Band gaps, calculated with LDA in SIESTA, for 6 crystals of space group C2/m. Values are below. Note on geometry. Relaxed earlier with PBE+D3(BJ), a different method. Mean atomic mass is not a calculated result. It follows from the formula.

| crystal | band gap (eV) | mean atomic mass (u) |
|---|---|---|
| AlAuCl4 | 1.53 | 61.0 |
| TlAuCl4 | 0.00 | 90.5 |
| In4Te3S3 | 0.00 | 93.8 |
| GaAuCl4 | 0.95 | 68.1 |
| Sb2Te3 | 0.00 | 125.3 |
| InAuCl4 | 0.83 | 75.6 |

Down the group, band gap goes down every step: AlAuCl4 1.53 eV, GaAuCl4 0.95 eV, InAuCl4 0.83 eV, TlAuCl4 0.00 eV. Where the band gap is larger, the mean atomic mass is mostly lower.